The table below collects the minimum direct gaps for 7 crystals of space group C2/m, computed with WC in GPAW 26.7.0. These calculations start from structures relaxed earlier with another method, namely PBE. One column doesn't come from the calculations at all. The mean atomic mass follows directly from each formula.

```
crystal   mean atomic mass (u)  minimum direct gap (eV)
Si3CO8                   18.69                      3.2
MgTiO3                   24.03                      3.8
MgGeO3                   28.99                      2.6
V2Zn2O7                  31.33                      2.4
Zn2As2O7                 35.69                      2.1
In2O3                    55.53                      0.7
BiS2                     91.03                      1.2
```

On the whole, mean atomic mass and minimum direct gap pull in opposite directions, in the sense that crystals whose mean atomic mass is higher mostly have a smaller minimum direct gap. One exception is MgTiO3 against Si3CO8: MgTiO3 has the higher mean atomic mass (24.03 u against 18.69 u), yet its minimum direct gap is larger, 3.8 eV against 3.2 eV.